All entries in the table come from LDA calculations in Quantum ESPRESSO 7.5 and give the work function and density of states near the Fermi level of 8 films that contain titanium. Before the property calculations, each structure was relaxed with PBEsol.

<table>
<tr><th>crystal</th><th>crystal structure</th><th>film</th><th>work function (eV)</th><th>DOS within 0.2 eV of the Fermi level (states/eV per atom)</th></tr>
<tr><td>Ti3CN2(001)</td><td>I4/mmm</td><td>19.1 Å</td><td>3.4</td><td>0.3</td></tr>
<tr><td>TiGe2(001)</td><td>Fddd</td><td>10.9 Å</td><td>4.3</td><td>0.7</td></tr>
<tr><td>TiTaC2(001)</td><td>–</td><td>9 Å, Ti at the surface</td><td>4.4</td><td>0.3</td></tr>
<tr><td>Zr5Ti3Nb2(100)</td><td>–</td><td>8 Å, Nb at the surface</td><td>3.7</td><td>1.4</td></tr>
<tr><td>TiNbO4(100)</td><td>I-4m2</td><td>7.8 Å</td><td>4.2</td><td>0.2</td></tr>
<tr><td>TiSi(010)</td><td>Cmmm</td><td>10.3 Å</td><td>3.9</td><td>0.7</td></tr>
<tr><td>TiSiGe(001)</td><td>C2/c</td><td>10.8 Å</td><td>4.2</td><td>0.6</td></tr>
<tr><td>TiMoN2(10-10)</td><td>P-3m1</td><td>4.9 Å</td><td>4.6</td><td>0.5</td></tr>
</table>

The table shows no clear relation between density of states near the Fermi level and work function. TiNbO4(100) sits at the bottom of the density of states near the Fermi level range with 0.2 states/eV per atom, and Zr5Ti3Nb2(100) at the top with 1.4 states/eV per atom.